Calculated values of volume per atom, band gap and maximum zone-centre phonon frequency without LO shift are given below for 16 crystals of two elements. All calculations were performed with rVV10 in Quantum ESPRESSO 7.5.

```
crystal    structure  volume per atom (Å³)  band gap (eV)  max. phonon at Γ, no LO shift (cm⁻¹)
PbBr2           R-3m                  35.4            2.3                                 124.2
PbO           P4/nmm                  20.6            1.2                                 387.1
NbN        rock salt                  11.1            0.0                                 363.8
SiGe     zinc blende                  22.1            0.6                                 398.3
Se2C          rutile                  28.9            1.9                                1237.3
WS2              R3m                  18.5            1.0                                 411.9
ZnAu       CsCl type                  16.5            0.0                                 126.5
TiS2        P6_3/mmc                  19.6            0.0                                 372.6
PbI2            R-3m                  42.7            2.0                                 107.5
ZnCu       CsCl type                  13.2            0.0                                 192.9
ZrS3          P2_1/m                  21.4            1.2                                 497.1
ZnAg       CsCl type                  16.5            0.0                                 144.2
BAs         P6_3/mmc                  19.0            0.0                                 810.2
TaGe     zinc blende                  25.4            0.0                                 234.2
NiSi2       fluorite                  13.7            0.0                                 300.9
WO3        ReO3 type                  14.2            0.6                                 574.0
```

No consistent tendency links the band gap to the maximum zone-centre phonon frequency without LO shift among the listed crystals.